### Table of work function, net spin moment per atom and density of states near the Fermi level for films with (001) faces

We ran vdW-DF-C09 calculations in SIESTA 5.4.2 on 6 films with (001) faces, and the table shows the resulting work function, net spin moment per atom and density of states near the Fermi level. These calculations start from structures that had already been relaxed with PBEsol.

| crystal | crystal structure | film | work function (eV) | net moment per atom (μB) | DOS within 0.2 eV of the Fermi level (states/eV per atom) |
|---|---|---|---|---|---|
| MnO(001) | rock salt | 17.4 Å | 3.0 | 2.27 | 0.489 |
| FeNi(001) | C2/m | 17.0 Å | 3.9 | 1.65 | 0.882 |
| MnB(001) | Pnma | 6.1 Å | 4.8 | 0.73 | 0.790 |
| FeMoSi2(001) | P2_1 | 4.7 Å | 3.9 | 0.62 | 0.902 |
| Co4Ru(001) | C2/m | 15.8 Å | 4.2 | 1.02 | 1.536 |
| NiAu(001) | C2/m | 17.1 Å | 5.1 | 0.21 | 1.277 |

- The largest net spin moment per atom in the table belongs to MnO(001) (2.27 μB), and the smallest to NiAu(001) (0.21 μB).
- Sorting the table by net spin moment per atom shows the work function mostly falling, so crystals with a larger net spin moment per atom usually have a smaller work function.
- The tendency does not hold for Co4Ru(001) and FeMoSi2(001). Although the net spin moment per atom of Co4Ru(001) is larger (1.02 μB against 0.62 μB), its work function is larger than that of FeMoSi2(001) (4.2 eV against 3.9 eV).